## Crystals that contain silicon and their formation energy and mean nearest-neighbour distance

For 18 crystals that contain silicon, the table gives formation energy and mean nearest-neighbour distance. The values come from SevenNet-l3i5 calculations run in SevenNet. Only the mean atomic mass is not calculated. It is fixed by the formula.

| crystal | structure | mean atomic mass (u) | formation energy (eV/atom) | mean nearest-neighbour distance (Å) |
|---|---|---|---|---|
| Si8GeC | P1 | 30.9 | 0.1231 | 2.168 |
| Si3GeO8 | P321 | 23.7 | −2.4876 | 1.631 |
| Si7Sn5 | P3m1 | 65.8 | 0.1808 | 2.522 |
| Mg6SiO8 | P6_3mc | 20.1 | −2.1331 | 1.841 |
| CuAgSi4P6 | Cm | 39.1 | −0.1725 | 2.260 |
| CrCo2Si | Heusler | 49.5 | −0.3538 | 2.440 |
| Ni3PtSi4 | Pm | 60.4 | −0.5600 | 2.310 |
| ZrSiO4 | R-3m | 30.6 | −2.3804 | 1.973 |
| Fe2SiGe3 | I4mm | 59.6 | −0.1525 | 2.404 |
| NiPt4Si5 | P3m1 | 97.9 | −0.5456 | 2.409 |
| NbVMoSi6 | P2 | 45.4 | −0.4826 | 2.511 |
| TiVSi2Ge2 | P2 | 50.0 | −0.3818 | 2.533 |
| TiWSi2Ge2 | F222 | 72.2 | −0.3257 | 2.582 |
| Cd4SiGeO8 | P3m1 | 48.5 | −1.5387 | 1.901 |
| NbCo2MoSi2 | Pmn2_1 | 60.5 | −0.6533 | 2.382 |
| Si3SnO8 | P2/m | 27.6 | −2.2554 | 1.825 |
| IrSi | P2_13 | 110.2 | −0.5957 | 2.518 |
| SnSiO4 | I-4 | 35.1 | −2.0378 | 1.692 |

As a rule, the entries with a higher formation energy are also those with a larger mean nearest-neighbour distance. Si8GeC and IrSi go against this: Si8GeC has the higher formation energy of the two (0.1231 eV/atom against −0.5957 eV/atom), yet its mean nearest-neighbour distance is smaller, 2.168 Å against 2.518 Å. For the 6 entries that contain oxygen, the mean formation energy comes to −2.1388 eV/atom, while the rest come to −0.3266 eV/atom. The formation energy is highest for Si7Sn5 and lowest for Si3GeO8, at 0.1808 eV/atom and −2.4876 eV/atom respectively.